The table lists 6 crystals of space group Imma that contain sulfur. For each, it gives the transverse speed of sound, lattice parameter a and formation energy. The values were calculated with PET-OMAD-S in UPET.

| crystal | transverse speed of sound (km/s) | a (Å) | formation energy (eV/atom) |
|---|---|---|---|
| TiSnS4 | 2.609 | 6.85 | −0.8373 |
| ZrSnS4 | 2.568 | 7.24 | −0.9512 |
| K2Li2SeS | 2.554 | 6.17 | −1.2393 |
| HfSnS4 | 2.353 | 7.19 | −0.9704 |
| K2Li2TeS | 2.247 | 6.40 | −1.1414 |
| Pb2SeS | 1.721 | 8.49 | −0.5334 |

- Of all the crystals, Pb2SeS reached the highest formation energy: −0.5334 eV/atom. K2Li2SeS had the lowest formation energy: −1.2393 eV/atom.
- Lattice parameter a and formation energy tended to rise together. A larger lattice parameter a usually came with a higher formation energy.
- Compare ZrSnS4 with TiSnS4. The lattice parameter a of ZrSnS4 was 7.24 Å, that of TiSnS4 was 6.85 Å. The formation energy came to −0.9512 eV/atom and −0.8373 eV/atom. So the formation energy of ZrSnS4 was lower, against the tendency.
- We followed one group downward: TiSnS4 −0.8373 eV/atom, ZrSnS4 −0.9512 eV/atom, HfSnS4 −0.9704 eV/atom. The formation energy dropped at each step.